Calculated volume per atom and band gap of crystals that contain magnesium

The volume per atom and band gap given here for 15 crystals that contain magnesium are calculated values (r2SCAN, the unnamed code). The mean atomic mass in the table is determined by the composition alone and is not an output of the calculations.

```
crystal               volume per atom (Å³)  band gap (eV)  mean atomic mass (u)
Mg2ZnAs2P4 (P-42m)                    21.7          0.000                    43
MgZn3Bi2S (P4/mmm)                    25.7          0.000                    96
MgIn3 (R-3m)                          24.3          0.000                    92
MgCdPb2Sb4 (I-4)                      36.5          0.000                   130
Mg4SiSn3N8 (R3m)                      13.2          0.321                    37
MgPb2TeSe2 (Immm)                     28.2          0.552                   121
MgBeC (half-Heusler)                   9.9          1.284                    15
MgCd5Te6 (P3m1)                       35.0          1.386                   113
MgCd3SiSnO8 (R3m)                     12.2          1.584                    45
Mg2Pb2TeSe3 (P3m1)                    34.2          1.696                   103
Mg5HgSe2S4 (Cm)                       24.3          2.068                    51
MgCdSeS (Pmm2)                        25.7          2.170                    62
MgZnGeSnO6 (R3)                       10.6          3.137                    38
Ba3MgNb2O9 (P-3m1)                    13.7          3.300                    51
Mg4ZnO5 (I4/m)                         9.4          4.106                    24
```

With some exceptions, the crystals with a higher mean atomic mass are also those with a larger volume per atom. MgIn3 and MgCdSeS do not follow this trend. MgIn3 has the higher mean atomic mass (92 u against 62 u), but its volume per atom is smaller (24.3 Å³ against 25.7 Å³). The largest volume per atom in the table is found for MgCdPb2Sb4, with 36.5 Å³. The smallest volume per atom is that of Mg4ZnO5, with 9.4 Å³. Calculations of this kind do not establish whether all of these crystals can be synthesized. Some of them exist only as computed structures.